Table of lattice parameter b and lattice parameter c for crystals of space group Immm

This table gives the lattice parameter b and lattice parameter c of 6 crystals of space group Immm, as obtained from mBEEF calculations carried out in VASP.

\begin{tabular}{lrr}
\hline
crystal & b (Å) & c (Å) \\
\hline
VNi2 & 3.5232 & 7.52 \\
Ni2Mo & 3.6257 & 7.60 \\
VMo3 & 4.3688 & 8.75 \\
TiMo3 & 4.4035 & 8.90 \\
WMo3 & 4.4319 & 8.86 \\
NbMo3 & 4.4744 & 8.96 \\
\hline
\end{tabular}

- The largest lattice parameter b in the table belongs to NbMo3, with 4.4744 Å, and the smallest lattice parameter b to VNi2, with 3.5232 Å.
- In most cases, a larger lattice parameter c goes together with a larger lattice parameter b.
- TiMo3 is an exception to this trend: its lattice parameter c is larger than that of WMo3 (8.90 Å against 8.86 Å), yet its lattice parameter b is smaller (4.4035 Å against 4.4319 Å).